**Crystals of space group P6_3/mmc that contain antimony and their band gaps**

The table below lists the band gaps of 8 crystals of space group P6_3/mmc that contain antimony, as calculated with PBE in FLEUR MaX-R8.1. All calculations start from geometries that had been relaxed with PBEsol. Unlike the other columns, the mean atomic mass is determined by the formula alone and was not calculated.

\begin{tabular}{lrr}
\hline
crystal & mean atomic mass (u) & band gap (eV) \\
\hline
KBeSb & 57 & 0.787 \\
Na3Sb & 48 & 0.474 \\
K3Sb & 60 & 0.465 \\
Li3Sb & 36 & 0.452 \\
NaSb & 72 & 0.000 \\
CsHgSb & 152 & 0.000 \\
Sb2CS & 72 & 0.000 \\
Pt2Sb3 & 151 & 0.000 \\
\hline
\end{tabular}

As a rule, those crystals whose band gap is larger have a mean atomic mass that is lower. Not every crystal fits. KBeSb has a larger band gap than Li3Sb (0.787 eV against 0.452 eV), but a higher mean atomic mass (57 u against 36 u). Descending one group, as in Li3Sb 0.452 eV, Na3Sb 0.474 eV, K3Sb 0.465 eV, the band gap neither rises nor falls consistently.